This table contains calculated elastic constant C11 and heat capacity at 300 K for 13 crystals that contain tantalum. Method: PBEsol. Code: VASP 6.6.1. The column of mean atomic mass is obtained directly from the composition.

```
crystal,C11 (GPa),mean atomic mass (u),isobaric heat capacity at 300 K (J/(K·mol of atoms))
TiTaNb2 (Heusler),214.8,103.66,25.5
Ta3Nb (Fm-3m),283.2,158.94,25.3
TaGaCu2 (Heusler),188.4,94.44,24.8
TaNbW2 (F-43m),399.1,160.38,24.3
Ta3Ga2 (P4/mbm),352.0,136.46,23.9
TaSiBi (P4/nmm),216.4,139.34,23.6
TaSiGe (P4/nmm),249.2,93.89,23.0
TaSi2 (P6_222),383.7,79.04,22.1
Ta3B2 (P4/mbm),564.1,112.89,20.3
Zr2TaC2N (P-3m1),520.1,66.90,19.2
Hf2TaC3 (P-3m1),561.5,95.66,18.9
ZrTaC2 (P4/mmm),546.9,74.05,18.8
ZrTaC2 (R-3m),549.8,74.05,18.8
```

Mean heat capacity at 300 K: 18.9 J/(K·mol of atoms) for the 4 crystals that contain carbon, 23.6 J/(K·mol of atoms) for the rest. A higher heat capacity at 300 K mostly goes with a lower elastic constant C11 in these crystals. The trend does not hold for TaNbW2 relative to TaSiGe: heat capacity at 300 K 24.3 J/(K·mol of atoms) against 23.0 J/(K·mol of atoms), elastic constant C11 399.1 GPa against 249.2 GPa. The crystal with the higher heat capacity at 300 K thus has the higher elastic constant C11.